Below are 10 crystals that contain barium. Their volume per atom, band gap and formation energy were computed at the r2SCAN+D3(BJ) level with VASP. One column is not a calculated result. The mean atomic mass follows from the formula of each crystal.

| crystal | volume per atom (Å³) | band gap (eV) | mean atomic mass (u) | formation energy (eV/atom) |
|---|---|---|---|---|
| Ba3PbO4 (Amm2) | 20.3 | 2.2 | 85.40 | -2.51 |
| Ba4SnPbO8 (Cmmm) | 17.0 | 2.4 | 71.66 | -2.51 |
| Ba2AuP (Heusler) | 29.9 | 0.9 | 125.65 | -1.07 |
| BaHg2SnO5 (P3m1) | 14.4 | 0.0 | 81.91 | -1.05 |
| BaMg2Bi2 (P-3m1) | 33.7 | 1.0 | 120.78 | -0.77 |
| BaO (rock salt) | 21.0 | 2.3 | 76.66 | -2.87 |
| BaPbO2 (Pmc2_1) | 19.7 | 2.0 | 94.13 | -2.12 |
| Ba3BiN (P6_3/mmc) | 33.5 | 1.1 | 127.00 | -1.10 |
| Ba4Te3S (Pm-3m) | 40.9 | 2.0 | 120.52 | -2.16 |
| Ba2C (R-3m) | 35.8 | 0.0 | 95.56 | 0.44 |

The largest volume per atom in the table belongs to Ba4Te3S, at 40.9 Å³. The smallest belongs to BaHg2SnO5, at 14.4 Å³. A tendency appears when we sort by the mean atomic mass. As the mean atomic mass becomes higher, the volume per atom mostly becomes larger. An example against the trend is Ba2AuP compared with Ba2C. With 125.65 u against 95.56 u, Ba2AuP has the higher mean atomic mass. Its volume per atom, however, is smaller: 29.9 Å³ against 35.8 Å³. Next, compare Ba3BiN with Ba4Te3S. This comparison also goes against the tendency. The mean atomic mass is 127.00 u for Ba3BiN and 120.52 u for Ba4Te3S, so the mean atomic mass of Ba3BiN is higher. The volume per atom is 33.5 Å³ for Ba3BiN and 40.9 Å³ for Ba4Te3S. Thus the volume per atom of Ba3BiN is smaller than that of Ba4Te3S. The mean atomic mass hardly separates BaPbO2 from Ba2C: 94.13 u against 95.56 u. The volume per atom separates them clearly: 19.7 Å³ against 35.8 Å³. Consider only the 5 crystals that contain oxygen. Their mean volume per atom comes to 18.5 Å³. The remaining crystals give a mean of 34.8 Å³.